### Table of density, density of states near the Fermi level and mean nearest-neighbour distance for crystals of three elements

For 18 crystals of three elements, the table gives the density, density of states near the Fermi level and mean nearest-neighbour distance as calculated with PBEsol in SIESTA. The mean atomic mass is not computed but derived from the chemical formula.

<table>
<tr><th>crystal</th><th>structure</th><th>density (g/cm³)</th><th>mean atomic mass (u)</th><th>DOS within 0.2 eV of the Fermi level (states/eV per atom)</th><th>mean nearest-neighbour distance (Å)</th></tr>
<tr><td>ZrV2W3</td><td>Cmmm</td><td>13.219</td><td>124.10</td><td>0.958</td><td>2.62</td></tr>
<tr><td>Hf3CuN4</td><td>Pm-3m</td><td>12.298</td><td>81.88</td><td>0.283</td><td>2.23</td></tr>
<tr><td>TlPd5Se</td><td>P4/mmm</td><td>11.629</td><td>116.49</td><td>0.463</td><td>2.64</td></tr>
<tr><td>MgHf3N4</td><td>Pm-3m</td><td>11.439</td><td>76.98</td><td>0.147</td><td>2.24</td></tr>
<tr><td>TaPbO3</td><td>cubic perovskite</td><td>10.953</td><td>87.23</td><td>0.424</td><td>2.19</td></tr>
<tr><td>AuPd3Sn4</td><td>C2/m</td><td>9.977</td><td>123.88</td><td>0.469</td><td>2.73</td></tr>
<tr><td>TiCo2Ni</td><td>P4/mmm</td><td>8.350</td><td>56.11</td><td>0.926</td><td>2.51</td></tr>
<tr><td>ScNbSn4</td><td>F222</td><td>7.876</td><td>102.12</td><td>0.415</td><td>2.92</td></tr>
<tr><td>ZrGa5Co</td><td>P4/mmm</td><td>7.502</td><td>71.25</td><td>0.369</td><td>2.55</td></tr>
<tr><td>TlNi2S2</td><td>I4/mmm</td><td>7.328</td><td>77.18</td><td>0.909</td><td>2.44</td></tr>
<tr><td>TiNbN2</td><td>P-6m2</td><td>6.902</td><td>42.20</td><td>0.607</td><td>2.17</td></tr>
<tr><td>LiAlAg2</td><td>Heusler</td><td>6.720</td><td>62.42</td><td>0.270</td><td>2.72</td></tr>
<tr><td>ZrMoSi2</td><td>Pmm2</td><td>6.269</td><td>60.84</td><td>0.458</td><td>2.64</td></tr>
<tr><td>Cu3AsSe4</td><td>I-42m</td><td>5.498</td><td>72.68</td><td>0.389</td><td>2.41</td></tr>
<tr><td>Li2MgPb</td><td>Heusler</td><td>5.248</td><td>61.35</td><td>0.248</td><td>2.93</td></tr>
<tr><td>Ti2CN</td><td>R-3m</td><td>5.231</td><td>30.44</td><td>0.321</td><td>2.12</td></tr>
<tr><td>NaNiSe2</td><td>C2/c</td><td>4.711</td><td>59.91</td><td>0.720</td><td>2.51</td></tr>
<tr><td>Li6CO</td><td>P-6m2</td><td>1.469</td><td>8.71</td><td>0.124</td><td>2.11</td></tr>
</table>

- A higher mean atomic mass mostly goes with a higher density.
- One exception is Cu3AsSe4, whose mean atomic mass (72.68 u) is higher than that of TiCo2Ni (56.11 u) while its density (5.498 g/cm³) is lower than that of TiCo2Ni (8.350 g/cm³).
- Cu3AsSe4 is less dense than TiCo2Ni despite its heavier atoms because they take up more room, 21.953 Å³ per atom against 11.158 Å³.
- Among these crystals, ZrV2W3 has the highest density, at 13.219 g/cm³, and Li6CO the lowest density, at 1.469 g/cm³.